For 12 crystals that contain tellurium, the table gives band gap and effective hole mass. The values come from PBE calculations that I run in Quantum ESPRESSO.

| crystal | structure | band gap (eV) | hole mass (mₑ) |
|---|---|---|---|
| Sc2Ge2Te5 | Cm | 0.7 | 0.21 |
| Mg5Te4S | R3m | 1.8 | 0.48 |
| Mg2Zn2TeSeS2 | P1 | 1.4 | 0.44 |
| MgZn3Te4 | Pmm2 | 1.3 | 0.23 |
| SrMgTeSe | R3m | 1.8 | 0.41 |
| Sr2TeO | R-3m | 1.1 | 0.40 |
| Sn3Pb4Te7 | C2/m | 0.4 | 0.09 |
| Ge4TeSe3 | R3m | 0.3 | 0.26 |
| Mg2Cd2Te3Se | R3m | 0.7 | 0.29 |
| ZnBeTeSe | P3m1 | 1.3 | 0.33 |
| Zn4Te3Se | R3m | 0.6 | 0.18 |
| Zn5Te2S3 | I-4m2 | 1.0 | 0.28 |

Of the crystals in the table, 5 contain magnesium. Their mean band gap is 1.4 eV, against 0.8 eV for the others. As a rule, though not a strict one, a crystal with a larger effective hole mass also has a larger band gap. Compare Mg2Cd2Te3Se with MgZn3Te4. The effective hole mass is 0.29 mₑ for Mg2Cd2Te3Se and 0.23 mₑ for MgZn3Te4. The band gap is 0.7 eV and 1.3 eV. So Mg2Cd2Te3Se has the larger effective hole mass and yet the smaller band gap. Calculations with PBE usually give band gaps that are smaller than measured.